## On the density, band gap and volume per atom of crystals of space group R3

The table below collects the density, band gap and volume per atom of 15 crystals of space group R3, all of them calculated with LDA in Quantum ESPRESSO.

| crystal | density (g/cm³) | band gap (eV) | volume per atom (Å³) |
|---|---|---|---|
| AlB5N6 | 3.5 | 4.961 | 6.457 |
| Li7TaO6 | 4.4 | 4.496 | 8.767 |
| AlGa3O6 | 6.0 | 3.614 | 9.176 |
| SrSc2TiO6 | 4.5 | 3.503 | 11.776 |
| Sc2GaInO6 | 5.6 | 3.437 | 11.005 |
| Sc2TiZnO6 | 4.7 | 3.212 | 10.608 |
| ScGaIn2O6 | 6.5 | 2.555 | 11.287 |
| Li7TaS6 | 3.1 | 1.185 | 16.096 |
| Li7TaSe6 | 4.5 | 0.711 | 18.619 |
| Sr3Ga3SiGe2H3 | 5.1 | 0.283 | 17.702 |
| Sr3Ga3Si2GeH3 | 4.8 | 0.240 | 17.558 |
| Ru4Si3Ge | 9.0 | 0.188 | 12.965 |
| Ag2BiPO6 | 7.6 | 0.000 | 12.052 |
| Li2NbOsS6 | 4.9 | 0.000 | 16.682 |
| Zr3Hf3C2N2 | 10.2 | 0.000 | 13.983 |

The largest volume per atom in the table belongs to Li7TaSe6 and the smallest to AlB5N6, the two values being 18.619 Å³ and 6.457 Å³. A tendency can be seen between the two properties, in that a larger band gap usually comes with a smaller volume per atom.

The tendency does not hold everywhere. Compared with Ag2BiPO6, Li7TaSe6 has the larger band gap (0.711 eV against 0.000 eV) but a volume per atom that is larger, 18.619 Å³ against 12.052 Å³. Another departure occurs between Sr3Ga3SiGe2H3 and Zr3Hf3C2N2. Here Sr3Ga3SiGe2H3 combines the larger band gap, 0.283 eV as against 0.000 eV, with a volume per atom of 17.702 Å³ that is larger than that of Zr3Hf3C2N2 (13.983 Å³).

Volumes calculated with LDA tend to be slightly smaller than measured, so the resulting densities are slightly too high.